## Mean nearest-neighbour distance and ionisation energy for a set of sheets that contain chlorine: calculated values

For 6 sheets that contain chlorine, the mean nearest-neighbour distance and ionisation energy were calculated with optB88-vdW using SIESTA. The results are collected in the following table.

| crystal | form | mean nearest-neighbour distance (Å) | ionisation energy (eV) |
|---|---|---|---|
| NbS2Cl2 | single layer | 2.36 | 5.693 |
| InClO | single layer | 2.31 | 7.886 |
| ZrHfP2ICl | single layer | 2.63 | 5.810 |
| ZrSnN2Cl2 | 2 layers | 2.35 | 7.304 |
| CaCl2 | parallel, Cl over Cl | 2.75 | 8.168 |
| FeCl3 | single layer | 2.41 | 7.341 |

In this table, the mean nearest-neighbour distance shows no clear dependence on the ionisation energy. The largest mean nearest-neighbour distance in the table belongs to CaCl2 (2.75 Å), the smallest to InClO (2.31 Å).